Calculations with PW91 in GPAW supply the minimum direct gaps of the 8 crystals that contain cadmium gathered in the following table. The crystal structures had been relaxed with LDA before these calculations. Only the mean atomic mass was not calculated, since it follows directly from the formula.

\begin{tabular}{lrr}
\hline
crystal & minimum direct gap (eV) & mean atomic mass (u) \\
\hline
Sr2CdWO6 (I4/m) & 3.1 & 56.75 \\
CdPbS2 (P3m1) & 1.8 & 95.93 \\
CdPbSe2 (P3m1) & 1.6 & 119.39 \\
CdPbTe2 (P3m1) & 1.4 & 143.70 \\
MgZn4CdO6 (R3) & 1.0 & 41.19 \\
ZnCdHgS3 (Imm2) & 0.8 & 79.09 \\
Cd4Te3Se (P-43m) & 0.7 & 113.93 \\
Cd6TeSe5 (R3) & 0.6 & 99.74 \\
\hline
\end{tabular}

- Here the mean atomic mass and the minimum direct gap appear to vary independently of each other.
- The minimum direct gap ranges from 0.6 eV for Cd6TeSe5 to 3.1 eV for Sr2CdWO6.
- Averaged over the 3 crystals that contain tellurium, the minimum direct gap comes to 0.9 eV, while the others average 1.7 eV.
- Going down the group in the series CdPbS2 1.8 eV, CdPbSe2 1.6 eV, CdPbTe2 1.4 eV, the minimum direct gap decreases throughout.